# Fermi velocity, density and mean nearest-neighbour distance of crystals that contain aluminium

All values below are calculated results, not measurements: Fermi velocity, density and mean nearest-neighbour distance of 9 crystals that contain aluminium, obtained with PBE using Quantum ESPRESSO.

\begin{tabular}{lrrr}
\hline
crystal & mean Fermi velocity (×10⁵ m/s) & density (g/cm³) & mean nearest-neighbour distance (Å) \\
\hline
Al3Cu (I4/mmm) & 12.8 & 3.95 & 2.78 \\
AlCu3 (Fm-3m) & 11.7 & 7.23 & 2.53 \\
AlInSbP (R3m) & 8.2 & 4.37 & 2.58 \\
Al2Ni (Immm) & 7.8 & 4.61 & 2.55 \\
AlCuAgRh (F-43m) & 6.7 & 8.61 & 2.66 \\
AlNiCuRh (F-43m) & 3.3 & 8.25 & 2.55 \\
Sc2AlGa (Cmmm) & 3.1 & 4.05 & 2.95 \\
AlMoN2 (P3m1) & 2.3 & 5.53 & 1.92 \\
TiAlP2 (P-4m2) & 2.2 & 2.64 & 2.40 \\
\hline
\end{tabular}

The density of AlCuAgRh is the highest in the set (8.61 g/cm³), and that of TiAlP2 is the lowest (2.64 g/cm³). I see no consistent connection between density and mean nearest-neighbour distance in these data. For the 4 entries that contain copper, the average density comes to 7.01 g/cm³, and for the remainder to 4.24 g/cm³.